The table lists the band gap and formation energy of 6 crystals of space group P4/nmm that contain fluorine, calculated with PBEsol in Quantum ESPRESSO. Of the listed quantities, the mean atomic mass is the one that does not depend on the calculations, since the formula determines it.

```
crystal     band gap (eV)  formation energy (eV/atom)  mean atomic mass (u)
BaZnAsF              0.21                      -1.894                    74
SrZnSbF              0.00                      -1.785                    73
SrCdSbF              0.72                      -1.797                    85
BaGaGeF              0.00                      -1.716                    75
ZnPbPF               0.17                      -0.913                    81
CsRbMnHgF6           1.49                      -2.370                    59
```

The formation energy mostly runs against the band gap: crystals with a larger band gap generally show a lower formation energy. Compare ZnPbPF with SrZnSbF: the band gap is larger for ZnPbPF (0.17 eV) than for SrZnSbF (0.00 eV), while the formation energy of ZnPbPF (-0.913 eV/atom) is higher than that of SrZnSbF (-1.785 eV/atom). This is an exception to the tendency. If we take only the 3 crystals that contain zinc, the mean band gap is 0.13 eV. The crystals outside this group give a mean of 0.74 eV.